# Crystals that contain tellurium: formation energy and density of states near the Fermi level

We start with a table of 12 crystals that contain tellurium. Its columns show the formation energy and density of states near the Fermi level, each calculated with VASP 6.6.1 at the r2SCAN+rVV10 level.

```
crystal,structure,formation energy (eV/atom),DOS within 0.2 eV of the Fermi level (states/eV per atom)
Y4Te3,R-3m,-1.31,0.6
HfNbTe3S,P3m1,-0.88,0.5
ZrTaTe4,P2/m,-0.70,0.5
Ga2TeI2O,Pmm2,-0.65,0.1
Ti3Te4,R-3m,-0.54,0.8
Cd3Te2Se,P-3m1,-0.46,0.3
ScGaGe2Te5,P3m1,-0.45,0.3
PtTeO,P3m1,-0.33,0.1
MoSnTeSe3,P3m1,-0.30,0.3
Sn2TeSe3,P3m1,-0.13,0.5
Ga2Fe2Te5,P-3m1,-0.12,0.7
SnTeSe,P6_3mc,-0.07,0.5
```

- For these crystals, the density of states near the Fermi level and the formation energy do not appear to be related in any clear way.
- The mean formation energy is -0.17 eV/atom for the 3 crystals that contain tin, and -0.60 eV/atom for those that do not.
- The highest formation energy in this table is that of SnTeSe, -0.07 eV/atom, while the lowest is that of Y4Te3, -1.31 eV/atom.